# Table of density of states near the Fermi level and mean nearest-neighbour distance for films that contain ruthenium

Each row of the table is one of 10 films that contain ruthenium. The columns hold density of states near the Fermi level and mean nearest-neighbour distance. These were obtained from calculations with r2SCAN in the unnamed code.

| crystal | crystal structure | film | DOS within 0.2 eV of the Fermi level (states/eV per atom) | mean nearest-neighbour distance (Å) |
|---|---|---|---|---|
| RuB2(100) | Pmmn | 10.0 Å | 0.266 | 1.8985 |
| LuRuB4(010) | Pbam | 5.7 Å | 0.330 | 1.9133 |
| ThRu2B2(001) | Fddd | 7.5 Å | 0.551 | 2.1851 |
| NiRuSiSn(100) | Pmn2_1 | 7.4 Å | 0.439 | 2.3325 |
| TiRu2Si(110) | Heusler | 6.3 Å | 0.564 | 2.5237 |
| Zn3Ru(100) | – | 7 Å, Zn at the surface | 0.607 | 2.5482 |
| IrRu2(100) | Immm | 9.5 Å | 1.241 | 2.5880 |
| Al2In7Ru3(100) | – | 10 Å, Al at the surface | 0.371 | 2.5924 |
| Nb8Ru(101) | I4/mmm | 9.2 Å | 0.966 | 2.6542 |
| Ta10NiRuW8(110) | – | 9 Å, Ni at the surface | 0.768 | 2.6907 |

The mean nearest-neighbour distance is largest for Ta10NiRuW8(110) (2.6907 Å) and smallest for RuB2(100) (1.8985 Å). As a rule, the density of states near the Fermi level is higher in crystals whose mean nearest-neighbour distance is larger. Al2In7Ru3(100) and TiRu2Si(110) are an example of an exception. Although the mean nearest-neighbour distance of Al2In7Ru3(100) is larger, at 2.5924 Å against 2.5237 Å, its density of states near the Fermi level is lower, at 0.371 states/eV per atom against 0.564 states/eV per atom. A further exception concerns Ta10NiRuW8(110) and IrRu2(100). Of the two, Ta10NiRuW8(110) has the larger mean nearest-neighbour distance: 2.6907 Å compared with 2.5880 Å. Yet the density of states near the Fermi level of Ta10NiRuW8(110) is lower than that of IrRu2(100): 0.768 states/eV per atom compared with 1.241 states/eV per atom. For IrRu2(100) the mean nearest-neighbour distance is 2.5880 Å, and for Al2In7Ru3(100) it is 2.5924 Å. These are close. The density of states near the Fermi level is 1.241 states/eV per atom and 0.371 states/eV per atom, which is a clear difference.